This table holds calculated density of states near the Fermi level, density and maximum atomic spin moment for 8 crystals that contain iron. The calculations used PBE and were run in Quantum ESPRESSO 7.5.

```
crystal     structure  DOS within 0.2 eV of the Fermi level (states/eV per atom)  density (g/cm³)  max. spin moment of an atom (μB)
La2FeCoO6      P4/mmm                                                       0.52              7.1                             2.713
MgZnFeNi         Pmm2                                                       0.58              6.3                             2.661
Zn2FeSi       Heusler                                                       0.81              6.4                             2.084
FeAu7           Im-3m                                                       0.82             17.1                             3.105
CaFeCoBi2       I-4m2                                                       0.86              8.3                             2.792
FeCo7            Cmm2                                                       0.87              8.9                             2.589
FeAgPd6        P4/mmm                                                       0.97             10.9                             3.362
FeCo3Ni3Pt       P4mm                                                       1.01             10.7                             2.809
```

Of all crystals listed, FeCo3Ni3Pt has the highest density of states near the Fermi level (1.01 states/eV per atom) and La2FeCoO6 the lowest (0.52 states/eV per atom). A higher density tends to go with a higher density of states near the Fermi level. This is a tendency, not a strict rule. FeAu7 and FeCo7 go against this tendency. FeAu7 has the higher density of the two (17.1 g/cm³ against 8.9 g/cm³). Yet its density of states near the Fermi level is lower: 0.82 states/eV per atom against 0.87 states/eV per atom. With 6.3 g/cm³ and 6.4 g/cm³, the densities of MgZnFeNi and Zn2FeSi nearly match. Their densities of states near the Fermi level, 0.58 states/eV per atom and 0.81 states/eV per atom, do not.

These calculations do not tell us whether each crystal can be made. Some of them exist only on paper.